Table of mean nearest-neighbour distance, elastic constant C44 and elastic constant C33 for crystals of three elements

I ran PET-OMat-S calculations in UPET for 9 crystals of three elements, and the table gives the mean nearest-neighbour distance, elastic constant C44 and elastic constant C33 that came out of them.

```
crystal             mean nearest-neighbour distance (Å)  C44 (GPa)  C33 (GPa)
Na6SiS (P-6m2)                                   2.9445          7       40.6
Zr4VN5 (R-3m)                                    2.2413        160      384.1
Mo6Si2Ge (P-62m)                                 2.5716        101      295.6
Fe2Ni5Pt (P4/mmm)                                2.5099        130      198.6
BaCaSi4 (P-3m1)                                  2.6733         45       67.3
LaClO (P4/nmm)                                   2.6595         26       79.6
Zn2Fe3Ni5 (P4/mmm)                               2.5063        110      226.3
Hg5Te2S3 (I-4m2)                                 2.6937         21       49.5
NiPdSi4 (R-3m)                                   2.3853         28      178.3
```

On the whole, the elastic constant C44 is higher where the elastic constant C33 is higher, though not in every case. Mo6Si2Ge and Fe2Ni5Pt go against this: with 295.6 GPa against 198.6 GPa, Mo6Si2Ge has the higher elastic constant C33, while its elastic constant C44 (101 GPa) is lower than that of Fe2Ni5Pt (130 GPa). I find the highest elastic constant C44 for Zr4VN5, 160 GPa, and the lowest for Na6SiS, 7 GPa.